For 7 crystals that contain gallium, the table reports the effective electron mass and minimum direct gap. These are calculated values: CP2K was used with LDA throughout. Before these calculations, all structures were relaxed with a different method, PBE. The mean atomic mass in the table is not a result of the calculations. It follows directly from the chemical formula.

```
crystal    structure  mean atomic mass (u)  electron mass (mₑ)  minimum direct gap (eV)
ScGaO3          C2/m                    33               0.424                    3.131
Al3Ga2As5        R3m                    60               0.049                    0.695
ScGa2BN4          Pm                    31               0.274                    2.244
GaBiO4        P3_121                    57               0.394                    1.038
Sc3AlGaN5        R3m                    30               0.388                    1.450
GaInO3           R-3                    47               0.156                    1.479
GaPO4         P3_121                    27               0.521                    4.274
```

The largest effective electron mass in the table belongs to GaPO4, at 0.521 mₑ. The smallest belongs to Al3Ga2As5, at 0.049 mₑ. Crystals with a larger minimum direct gap mostly have a larger effective electron mass as well, though not in every case. Not every pair follows the trend. ScGa2BN4, whose minimum direct gap is larger than that of GaBiO4 (2.244 eV versus 1.038 eV), has an effective electron mass of 0.274 mₑ, which is smaller than the 0.394 mₑ found for GaBiO4.